### Calculated density and volume per atom of crystals that contain aluminium

The table below lists the density and volume per atom of 7 crystals that contain aluminium, which we calculate with PBE in VASP. We take the mean atomic mass directly from the formula rather than from the calculations.

```
crystal,structure,mean atomic mass (u),density (g/cm³),volume per atom (Å³)
AlO2,P-4n2,19.7,2.979,11.0
Al4B3P,P-6m2,21.4,2.913,12.2
Al2BP3,P-3m1,26.3,3.100,14.1
Al3InN4,P-4m2,31.5,4.418,11.8
Al3As2N,Imm2,40.8,3.716,18.2
Al3Rh2,P-6m2,57.4,6.089,15.6
AlIn2Sb2As,P-3m1,95.8,6.313,25.2
```

In most cases, a crystal with a higher mean atomic mass also has a larger volume per atom. Compared with Al4B3P, Al3InN4 has a higher mean atomic mass, 31.5 u against 21.4 u, but a volume per atom that is smaller, 11.8 Å³ against 12.2 Å³. The volume per atom is largest for AlIn2Sb2As, at 25.2 Å³, and smallest for AlO2, at 11.0 Å³. PBE usually gives volumes slightly larger than measured, and so densities slightly too low.